Notes on point defects in crystals that contain silicon: maximum shift of a host atom and defect formation energy

This table lists the maximum shift of a host atom and defect formation energy of 10 point defects in crystals that contain silicon. All values were calculated with PET-OMat-S in UPET 0.3.1.

```
crystal     crystal structure                                                       defect  max. shift of a host atom (Å)  defect formation energy (eV)
Si2GeN4                P2_1/m                   Si vacancy (site 1 of 2), cell of 27 atoms                            0.2                          11.2
Si7SnC8                    Cm                   Si vacancy (site 1 of 7), cell of 31 atoms                            0.3                           7.5
Mg2SiSnN4                 I-4                   Mg vacancy (site 1 of 2), cell of 31 atoms                            0.2                           6.1
Si5Ge3                    R3m                            Ge interstitial, cell of 33 atoms                            2.5                           3.4
Ni2Si                    Pnma            Si-on-Ni antisite (site 1 of 2), cell of 24 atoms                            0.2                           3.2
MnNi2Si               Heusler                                 Si vacancy, cell of 31 atoms                            0.0                           2.6
SiGe2Sn3N8                 Pm            Sn-on-Ge antisite (site 2 of 2), cell of 28 atoms                            0.2                           1.2
Sc4Ir7Si6               Im-3m                          Sc-on-Si antisite, cell of 34 atoms                            0.4                           1.2
Li2Si                    R-3m                                 Si vacancy, cell of 23 atoms                            0.6                           0.9
SiGeSn2                  P3m1  Ge-on-Si antisite (next to 1 Ge and 3 Sn), cell of 32 atoms                            0.0                          -0.2
```

There is no clear link between the maximum shift of a host atom and the defect formation energy here. Each defect is neutral. Its energy is counted for atoms exchanged with the pure elements.